## Calculated band gap, lattice parameter a and density of crystals of space group R-3m that contain zinc

For 7 crystals of space group R-3m that contain zinc we have calculated the band gap, lattice parameter a and density with optB88-vdW, using SIESTA 5.4.2, and the results are collected in the following table. The mean atomic mass in the table is not a result of the calculations. It follows directly from the formula.

\begin{tabular}{lrrrr}
\hline
crystal & band gap (eV) & a (Å) & mean atomic mass (u) & density (g/cm³) \\
\hline
ZnSiN2 & 2.22 & 2.8589 & 30.4 & 5.662 \\
ZnCl2 & 4.22 & 3.5872 & 45.4 & 3.515 \\
ZnSnN2 & 0.29 & 3.2233 & 53.0 & 7.479 \\
ZnGeN2 & 0.49 & 3.0094 & 41.5 & 6.895 \\
Zn & 0.00 & 2.7792 & 65.4 & 7.586 \\
MgZnO2 & 2.57 & 3.0356 & 30.4 & 5.139 \\
Mg3ZnO4 & 3.31 & 3.0242 & 25.3 & 4.309 \\
\hline
\end{tabular}

The band gap spans a range from 0.00 eV for Zn up to 4.22 eV for ZnCl2. If we arrange the crystals by density and then by band gap, the second sequence is the first read backwards, with no exception.